# Calculated elastic constant C33 and elastic constant C12 for crystals of space group P3m1

Using the unnamed code with PBEsol, we calculated the elastic constant C33 and elastic constant C12 of 7 crystals of space group P3m1. The table summarises these values. The mean atomic mass follows from the formula and does not depend on the calculations.

| crystal | mean atomic mass (u) | C33 (GPa) | C12 (GPa) |
|---|---|---|---|
| TaNb4CN4 | 62.1 | 817 | 227.44 |
| B2PN | 16.7 | 664 | 92.58 |
| Y3ScGa4In4N12 | 50.7 | 353 | 157.28 |
| Al3CoRh | 48.6 | 305 | 109.84 |
| Al2Ga4P3N3 | 39.0 | 246 | 73.16 |
| Si2Ge3Sn | 65.5 | 145 | 39.89 |
| Zn3HgTe2Se2 | 101.2 | 103 | 39.05 |

- TaNb4CN4 has the highest elastic constant C12 of the table, 227.44 GPa. At the other end is Zn3HgTe2Se2, with 39.05 GPa.
- There is a general tendency for the elastic constant C12 to be higher in crystals whose elastic constant C33 is higher.
- Compare B2PN with Y3ScGa4In4N12. Although the elastic constant C33 of B2PN (664 GPa) is higher than that of Y3ScGa4In4N12 (353 GPa), the elastic constant C12 of B2PN (92.58 GPa) is lower than that of Y3ScGa4In4N12 (157.28 GPa).
- The 4 crystals that contain nitrogen have a mean elastic constant C12 of 137.62 GPa, while the others have a mean of 62.93 GPa.